Crystals of space group Cm: bulk modulus, Young's modulus and formation energy

The bulk modulus, Young's modulus and formation energy given here for 17 crystals of space group Cm are computed values. They come from SevenNet-0 calculations carried out with SevenNet 0.13.0. The mean atomic mass is not a calculated result. It follows directly from the chemical formula.

<table>
<tr><th>crystal</th><th>bulk modulus (GPa)</th><th>Young's modulus (GPa)</th><th>mean atomic mass (u)</th><th>formation energy (eV/atom)</th></tr>
<tr><td>Y2Sc3InN6</td><td>175.2</td><td>234.18</td><td>43</td><td>-1.50</td></tr>
<tr><td>Al6PN5</td><td>152.0</td><td>178.55</td><td>22</td><td>-1.11</td></tr>
<tr><td>AlGaIn6N8</td><td>131.0</td><td>149.27</td><td>56</td><td>-0.16</td></tr>
<tr><td>Sc3NiBC3</td><td>147.6</td><td>149.08</td><td>30</td><td>-0.54</td></tr>
<tr><td>Sc5InO9</td><td>132.4</td><td>146.46</td><td>32</td><td>-3.18</td></tr>
<tr><td>Sc2TiSiO7</td><td>134.1</td><td>142.33</td><td>25</td><td>-3.27</td></tr>
<tr><td>Mg3In2GeO8</td><td>132.6</td><td>138.45</td><td>36</td><td>-2.11</td></tr>
<tr><td>Mg2Zn5O7</td><td>124.7</td><td>108.51</td><td>35</td><td>-1.81</td></tr>
<tr><td>Y3Al3In2N8</td><td>122.1</td><td>106.53</td><td>43</td><td>-0.94</td></tr>
<tr><td>MgZn4O5</td><td>126.0</td><td>105.77</td><td>37</td><td>-1.70</td></tr>
<tr><td>MgZn6CdO8</td><td>124.9</td><td>99.59</td><td>41</td><td>-1.55</td></tr>
<tr><td>Zn4CdO5</td><td>122.1</td><td>90.00</td><td>45</td><td>-1.37</td></tr>
<tr><td>In4Ni5Cu2Ag2Pd3</td><td>123.5</td><td>70.49</td><td>88</td><td>-0.12</td></tr>
<tr><td>AlGa2InSb4</td><td>40.5</td><td>38.52</td><td>96</td><td>-0.14</td></tr>
<tr><td>Cd4TeSeS2</td><td>42.4</td><td>33.03</td><td>90</td><td>-0.58</td></tr>
<tr><td>CaMg2CdTe4</td><td>35.1</td><td>24.32</td><td>89</td><td>-0.92</td></tr>
<tr><td>K4AgAuBiSb</td><td>13.8</td><td>16.05</td><td>99</td><td>-0.44</td></tr>
</table>

The formation energy generally increases with the mean atomic mass. This holds for most, though not necessarily all, of the crystals. The trend does not hold for Y2Sc3InN6 and Sc3NiBC3. Y2Sc3InN6 has a higher mean atomic mass than Sc3NiBC3 (43 u and 30 u). Its formation energy of -1.50 eV/atom is still lower than the -0.54 eV/atom of Sc3NiBC3. Splitting the table helps here. The 7 crystals that contain oxygen average -2.14 eV/atom in formation energy, and the rest average -0.65 eV/atom. Of all crystals listed, In4Ni5Cu2Ag2Pd3 has the highest formation energy (-0.12 eV/atom). Sc2TiSiO7 has the lowest formation energy (-3.27 eV/atom).